The density, effective hole mass, effective electron mass and mean nearest-neighbour distance below were calculated for 11 crystals that contain calcium with PBEsol, using CP2K.

```
crystal              density (g/cm³)  hole mass (mₑ)  electron mass (mₑ)  mean nearest-neighbour distance (Å)
CaTa2SnO7 (Imma)               7.237             0.9                0.84                                2.053
Ca2Ta2O7 (Fd-3m)               6.550             1.5                0.71                                2.043
CaMoO4 (I4_1/a)                4.270             2.1                2.55                                1.895
CaGeS2 (R-3m)                  3.444             0.4                0.27                                2.757
Sr2CaAsBr3 (P4/mmm)            3.857             0.3                0.36                                3.029
CaLiP (P-62m)                  2.281             0.3                0.34                                2.740
CaS (rock salt)                2.647             0.5                0.39                                2.828
CaMgO2 (R-3m)                  3.477             0.9                0.36                                2.225
Ca2PI (R-3m)                   3.384             0.6                0.41                                2.973
Ca3SeO2 (P-3m1)                3.746             0.5                0.45                                2.528
CaSe (rock salt)               3.846             0.4                0.35                                2.951
```

- At 2.55 mₑ, the effective electron mass of CaMoO4 is the largest in the table. At 0.27 mₑ, that of CaGeS2 is the smallest.
- Crystals with a larger effective electron mass mostly have a larger effective hole mass as well.
- Ca3SeO2 goes against this: its effective electron mass is larger than that of CaMgO2 (0.45 mₑ against 0.36 mₑ), yet its effective hole mass is smaller (0.5 mₑ against 0.9 mₑ).